Calculated ionisation energy, minimum direct gap and electron affinity for films with (11-20) faces

Calculations with HSE06 in VASP gave the ionisation energy, minimum direct gap and electron affinity of 11 films with (11-20) faces shown in the table. The calculations use structures previously relaxed with PBE.

| crystal | crystal structure | film | ionisation energy (eV) | minimum direct gap (eV) | electron affinity (eV) |
|---|---|---|---|---|---|
| AlN(11-20) | wurtzite | 11.0 Å | 6.636 | 4.176 | 2.5 |
| CuCl(11-20) | wurtzite | 7.7 Å | 6.299 | 3.116 | 3.2 |
| BeTe(11-20) | wurtzite | 8.0 Å | 6.079 | 3.216 | 2.9 |
| Al3AsP2(11-20) | P3m1 | 5.9 Å | 5.966 | 1.122 | 4.9 |
| CsRbICl(11-20) | R3m | 10.2 Å | 5.873 | 4.465 | 1.4 |
| Al2InSb2As(11-20) | P3m1 | 4.4 Å | 5.610 | 2.147 | 3.5 |
| GaAlSb2(11-20) | R3m | 4.4 Å | 5.413 | 2.005 | 3.6 |
| Al2SbAs(11-20) | R3m | 12.7 Å | 5.383 | 1.884 | 4.0 |
| Al2Ga2SbAs3(11-20) | R3m | 10.4 Å | 5.363 | 1.429 | 4.1 |
| Si3GeSn2(11-20) | P3m1 | 6.3 Å, H-capped | 5.212 | 2.132 | 3.1 |
| Si3Sn(11-20) | R3m | 12.2 Å, H-capped | 4.897 | 1.498 | 3.4 |

Electron affinity: maximum 4.9 eV for Al3AsP2(11-20), minimum 1.4 eV for CsRbICl(11-20). Crystals with a larger electron affinity tend to have a smaller minimum direct gap.

GaAlSb2(11-20) and Si3Sn(11-20) do not follow this tendency. The electron affinity of GaAlSb2(11-20) is larger (3.6 eV vs. 3.4 eV), yet its minimum direct gap is larger than that of Si3Sn(11-20) (2.005 eV vs. 1.498 eV). For the 4 entries that contain arsenic, the mean electron affinity is 4.1 eV. It is 2.9 eV for all other entries.